We calculated the elastic constant C13, volume per atom and Poisson's ratio of 13 crystals of space group R3 with MACE-MPA-0. The calculations were run in MACE 0.3.16, and the results are collected in the table below.

| crystal | C13 (GPa) | volume per atom (Å³) | Poisson's ratio |
|---|---|---|---|
| ZnCd5Se4S2 | 28.64 | 27.707 | 0.34 |
| MnSnS3 | 22.74 | 21.967 | 0.30 |
| La5ScO9 | 49.58 | 16.173 | 0.34 |
| ScFeBi2O6 | 53.90 | 13.671 | 0.32 |
| Ti3CuAgP6TeO24 | 63.48 | 13.566 | 0.33 |
| LiSn2SbO6 | 41.42 | 12.949 | 0.30 |
| Sc2TiBiO6 | 91.30 | 12.745 | 0.34 |
| Lu2MgHfO6 | 82.45 | 12.631 | 0.28 |
| V3FeSi4 | 123.20 | 12.614 | 0.35 |
| ZnGeSn2O6 | 87.86 | 12.558 | 0.35 |
| ScGa2BiO6 | 72.12 | 11.844 | 0.31 |
| TiRu2BiO6 | 174.67 | 11.843 | 0.44 |
| Ti2AlCuO6 | 106.97 | 10.120 | 0.33 |

The elastic constant C13 and the volume per atom tend to run in opposite directions here. Where the elastic constant C13 is higher, the volume per atom is mostly smaller. One exception is Sc2TiBiO6. Its elastic constant C13 is higher than that of ScGa2BiO6 (91.30 GPa against 72.12 GPa), yet its volume per atom is larger (12.745 Å³ against 11.844 Å³). Among these crystals the elastic constant C13 is highest for TiRu2BiO6 and lowest for MnSnS3, with values of 174.67 GPa and 22.74 GPa.